Table of work function and density of states near the Fermi level for a set of films with (11-20) faces that contain boron

The following table gives calculated values for 10 films with (11-20) faces that contain boron. The work function and density of states near the Fermi level were computed with PBEsol, and all runs were performed with VASP 6.6.1.

```
crystal,crystal structure,film,work function (eV),DOS within 0.2 eV of the Fermi level (states/eV per atom)
VReB4(11-20),P-6m2,4.3 Å,4.78,0.64
Ta10B3P5C2(11-20),–,"8 Å, C at the surface",4.26,0.55
Zr3Ti2B10(11-20),–,"8 Å, Ti at the surface",4.61,0.46
NbMoB4(11-20),P6/mmm,9.2 Å,5.12,0.45
WMoB4(11-20),R3m,7.5 Å,4.94,0.44
HfB2(11-20),P6/mmm,10.9 Å,4.49,0.42
Lu2Y5B14(11-20),–,"12 Å, Lu at the surface",3.35,0.36
NbB2(11-20),–,"9 Å, Nb at the surface",4.74,0.31
TaNb2B6(11-20),–,"9 Å, Ta at the surface",4.86,0.29
InBSbN(11-20),R3m,9.0 Å,4.44,0.29
```

For these crystals, work function and density of states near the Fermi level appear to vary independently of each other. VReB4(11-20) and NbB2(11-20) show that a similar work function need not imply a similar density of states near the Fermi level: their work functions are 4.78 eV and 4.74 eV, their densities of states near the Fermi level 0.64 states/eV per atom and 0.31 states/eV per atom.